We report calculated densities of states near the Fermi level for 13 crystals of space group Cmmm. Calculations used LDA (VWN) in FLEUR. Input structures were relaxed with PBEsol in a separate step. Mean atomic masses are derived from the formulae and do not result from the calculations.

| crystal | DOS within 0.2 eV of the Fermi level (states/eV per atom) | mean atomic mass (u) |
|---|---|---|
| TiNbO4 | 0.57 | 34.13 |
| ZrTi2NbN4 | 0.42 | 41.99 |
| HfTi3N4 | 0.42 | 47.26 |
| MnFe7 | 1.09 | 55.73 |
| TaNbO4 | 0.47 | 56.31 |
| VWSi4 | 0.33 | 57.85 |
| Al3Ni2Pt | 0.38 | 65.57 |
| Al3Pd5 | 0.38 | 76.63 |
| Al4NiCuIr2 | 0.31 | 76.83 |
| TaWSi4 | 0.24 | 79.52 |
| FeNi2Pt | 1.07 | 92.08 |
| Hf4C3N | 0.17 | 95.50 |
| HfSnSe4 | 0.20 | 102.18 |

In most cases the mean atomic mass is lower where the density of states near the Fermi level is higher. FeNi2Pt deviates from this trend: its density of states near the Fermi level (1.07 states/eV per atom) exceeds that of VWSi4 (0.33 states/eV per atom), yet its mean atomic mass (92.08 u) is higher than that of VWSi4 (57.85 u). Mean density of states near the Fermi level: 0.26 states/eV per atom for the 3 crystals that contain hafnium, 0.53 states/eV per atom for the rest.